Below are 9 germanium vacancies. Their outward shift of the neighbours, maximum shift of a host atom and density of states near the Fermi level come from PBE calculations carried out in Quantum ESPRESSO 7.5.

```json
[
  {"crystal": "Si2Ge5Sn", "crystal structure": "R3m", "defect": "Ge vacancy (site 2 of 5), cell of 31 atoms", "mean outward shift of neighbours (Å)": -0.6, "max. shift of a host atom (Å)": 2.1, "DOS within 0.4 eV of the Fermi level (states/eV per atom)": 0.2},
  {"crystal": "Si4Ge3C", "crystal structure": "P-43m", "defect": "Ge vacancy, cell of 31 atoms", "mean outward shift of neighbours (Å)": -0.4, "max. shift of a host atom (Å)": 0.5, "DOS within 0.4 eV of the Fermi level (states/eV per atom)": 0.2},
  {"crystal": "SrPd2Ge2", "crystal structure": "I4/mmm", "defect": "Ge vacancy, cell of 24 atoms", "mean outward shift of neighbours (Å)": 0.3, "max. shift of a host atom (Å)": 0.3, "DOS within 0.4 eV of the Fermi level (states/eV per atom)": 0.5},
  {"crystal": "MoGe2", "crystal structure": "I4/mmm", "defect": "Ge vacancy, cell of 26 atoms", "mean outward shift of neighbours (Å)": 0.0, "max. shift of a host atom (Å)": 0.3, "DOS within 0.4 eV of the Fermi level (states/eV per atom)": 0.4},
  {"crystal": "SiGe4Sn3", "crystal structure": "P3m1", "defect": "Ge vacancy (next to 3 Ge and 1 Si), cell of 31 atoms", "mean outward shift of neighbours (Å)": -0.3, "max. shift of a host atom (Å)": 0.3, "DOS within 0.4 eV of the Fermi level (states/eV per atom)": 0.3},
  {"crystal": "MoSiGe", "crystal structure": "I4mm", "defect": "Ge vacancy, cell of 26 atoms", "mean outward shift of neighbours (Å)": 0.0, "max. shift of a host atom (Å)": 0.2, "DOS within 0.4 eV of the Fermi level (states/eV per atom)": 0.4},
  {"crystal": "W3Si4Ge2", "crystal structure": "I4/mmm", "defect": "Ge vacancy, cell of 35 atoms", "mean outward shift of neighbours (Å)": -0.1, "max. shift of a host atom (Å)": 0.2, "DOS within 0.4 eV of the Fermi level (states/eV per atom)": 0.3},
  {"crystal": "BaAlGe", "crystal structure": "P-6m2", "defect": "Ge vacancy, cell of 23 atoms", "mean outward shift of neighbours (Å)": -0.1, "max. shift of a host atom (Å)": 0.1, "DOS within 0.4 eV of the Fermi level (states/eV per atom)": 0.6},
  {"crystal": "Ti2SiGe", "crystal structure": "Pmmm", "defect": "Ge vacancy, cell of 31 atoms", "mean outward shift of neighbours (Å)": 0.0, "max. shift of a host atom (Å)": 0.1, "DOS within 0.4 eV of the Fermi level (states/eV per atom)": 0.7}
]
```

A higher density of states near the Fermi level tends to go with a smaller maximum shift of a host atom in this table. The tendency does not hold for the Ge vacancy in SrPd2Ge2 and the Ge vacancy in W3Si4Ge2. Although the Ge vacancy in SrPd2Ge2 has the higher density of states near the Fermi level, 0.5 states/eV per atom compared with 0.3 states/eV per atom, its maximum shift of a host atom of 0.3 Å is larger than the 0.2 Å of the Ge vacancy in W3Si4Ge2. Of the crystals listed, 6 contain silicon. Their mean density of states near the Fermi level is 0.3 states/eV per atom, compared with 0.5 states/eV per atom for the others.